## Computed values of formation energy and lattice parameter c: crystals with the wurtzite structure that contain silicon

Listed below are 6 crystals with the wurtzite structure that contain silicon with their formation energy and lattice parameter c, as obtained from PET-OMAD-S calculations in UPET.

```
crystal  formation energy (eV/atom)  c (Å)
SiSn                           0.14   6.96
SiPb                           0.46   7.20
SiC                           -0.27   5.05
IrSi                          -0.04   6.01
InSi                           0.48   7.64
SiGe                           0.01   6.44
```

Of all entries, InSi has the highest formation energy, 0.48 eV/atom, and SiC the lowest formation energy, -0.27 eV/atom. The ranking by lattice parameter c and the ranking by formation energy are identical for all entries. Going down the group, the formation energy grows steadily: SiGe 0.01 eV/atom, SiSn 0.14 eV/atom, SiPb 0.46 eV/atom.